The table below lists the density of states near the Fermi level, lattice parameter a and density of 12 crystals of space group I4/mmm. All values were calculated with SG4 in VASP 6.6.1.

```
crystal,DOS within 0.2 eV of the Fermi level (states/eV per atom),a (Å),density (g/cm³)
Hf4CN2,0.46,4.502,13.50
SrAg2Ge2,0.30,4.412,7.16
SrPd2Ge2,0.55,4.358,7.63
SrCu2Ge2,0.31,4.217,6.64
Ti4CN2,0.59,4.205,5.10
SrNi2Ge2,0.64,4.128,6.72
Nb3Au4,0.75,3.419,14.79
Nb3Ag4,0.65,3.375,9.83
Nb3Pt4,0.63,3.356,15.50
Nb3Pd4,0.83,3.310,10.51
Nb2W,0.95,3.216,12.17
Nb3Ni4,0.69,3.136,8.98
```

The lattice parameter a is largest for Hf4CN2 (4.502 Å). It is smallest for Nb3Ni4 (3.136 Å). On the whole, the crystals with the higher density of states near the Fermi level are those with the smaller lattice parameter a.

Compare Nb3Au4 with Nb3Pt4. The density of states near the Fermi level is 0.75 states/eV per atom for Nb3Au4 and 0.63 states/eV per atom for Nb3Pt4. The lattice parameter a, however, is 3.419 Å for Nb3Au4 and 3.356 Å for Nb3Pt4, so it is larger for Nb3Au4. Down the group, the lattice parameter a increases without interruption: Nb3Ni4 3.136 Å, Nb3Pd4 3.310 Å, Nb3Pt4 3.356 Å. The 6 crystals that contain niobium have a mean lattice parameter a of 3.302 Å. The others average 4.304 Å.